Results of a calculation of maximum zone-centre phonon frequency without LO shift and mean nearest-neighbour distance for crystals that contain hafnium

Collected here are the maximum zone-centre phonon frequency without LO shift and mean nearest-neighbour distance of 11 crystals that contain hafnium. None of the values is taken from experiment, since each was obtained in a PBEsol calculation with the unnamed plane-wave code.

```
crystal	structure	max. phonon at Γ, no LO shift (cm⁻¹)	mean nearest-neighbour distance (Å)
Ba2HfSe4	I4/mmm	242	2.75
Hf2TaNbC4	P4/mmm	663	2.24
HfGe5N8	R-3m	833	1.94
HfTiPb2O6	Pmm2	721	2.04
HfIr3	Cu3Au type	179	2.77
HfGeO4	Cmmm	794	1.94
HfNbPb2O6	P4/mmm	685	2.20
CaHf2PbO6	Imm2	789	2.14
Y4HfN5	I4/m	505	2.32
Hf2TiNbN4	I-4m2	574	2.18
Hf8Cr	I4/mmm	188	2.86
```

The maximum zone-centre phonon frequency without LO shift of HfGe5N8, 833 cm⁻¹, is the highest in the set, whereas that of HfIr3, 179 cm⁻¹, is the lowest. Crystals with a larger mean nearest-neighbour distance tend to have a lower maximum zone-centre phonon frequency without LO shift, although the trend is not strict. One pair that departs from this trend is Hf2TaNbC4 and Hf2TiNbN4. Although the mean nearest-neighbour distance of Hf2TaNbC4 is larger (2.24 Å compared with 2.18 Å), its maximum zone-centre phonon frequency without LO shift of 663 cm⁻¹ is higher than the 574 cm⁻¹ found for Hf2TiNbN4. Averaged over the 4 crystals that contain oxygen, the maximum zone-centre phonon frequency without LO shift comes to 747 cm⁻¹, compared with 455 cm⁻¹ for the others.